## Calculated elastic constant C33, elastic constant C44 and estimated Vickers hardness of crystals that contain indium

With PBE in VASP, the elastic constant C33, elastic constant C44 and estimated Vickers hardness were calculated for 19 crystals that contain indium. The table collects the results. The mean atomic mass is not a result of the calculations. It follows directly from the chemical formula.

| crystal | structure | mean atomic mass (u) | C33 (GPa) | C44 (GPa) | estimated Vickers hardness (GPa) |
|---|---|---|---|---|---|
| InAlN2 | R3m | 42.5 | 329.40 | 61.5 | 11 |
| InBSbP | P3m1 | 69.6 | 188.52 | 32.8 | 7 |
| Al2GaInP4 | P-4m2 | 45.3 | 113.82 | 54.6 | 6 |
| Ga2InP3 | P6_3mc | 57.9 | 155.76 | 34.1 | 6 |
| GaInP2 | P-4m2 | 61.6 | 104.69 | 50.0 | 6 |
| Ga2In3P5 | I-4m2 | 63.9 | 101.08 | 47.7 | 6 |
| AlInP2 | P3m1 | 50.9 | 146.27 | 30.6 | 6 |
| GaIn2P3 | I-4m2 | 65.4 | 98.52 | 46.6 | 5 |
| Ga2InAs2P | P3m1 | 72.5 | 124.54 | 31.7 | 5 |
| Al2InAs3 | P3m1 | 65.6 | 121.32 | 30.0 | 5 |
| Ga2InSbP2 | P3m1 | 73.0 | 120.17 | 29.2 | 5 |
| AlIn2As3 | P3m1 | 80.2 | 105.04 | 25.5 | 4 |
| In3AsP2 | P3m1 | 80.2 | 105.82 | 25.3 | 4 |
| AlGa3InSb5 | R3m | 96.0 | 87.10 | 23.1 | 4 |
| GaIn2Sb2P | P3m1 | 95.6 | 90.88 | 22.3 | 4 |
| InAlSb2 | P-4m2 | 96.3 | 64.37 | 29.9 | 4 |
| InAlSb2 | R3m | 96.3 | 82.32 | 20.9 | 4 |
| GaInSb2 | P3m1 | 107.0 | 86.37 | 18.6 | 3 |
| In5Sb4As | I-4m2 | 113.6 | 55.02 | 25.9 | 3 |

As a tendency, estimated Vickers hardness and elastic constant C33 rise together. Entries with a higher estimated Vickers hardness generally show a higher elastic constant C33. One exception is GaInP2: its estimated Vickers hardness is higher than that of Ga2InAs2P (6 GPa against 5 GPa), yet its elastic constant C33 is lower, at 104.69 GPa against 124.54 GPa. Of all entries, InAlN2 has the highest elastic constant C33 (329.40 GPa) and In5Sb4As the lowest (55.02 GPa).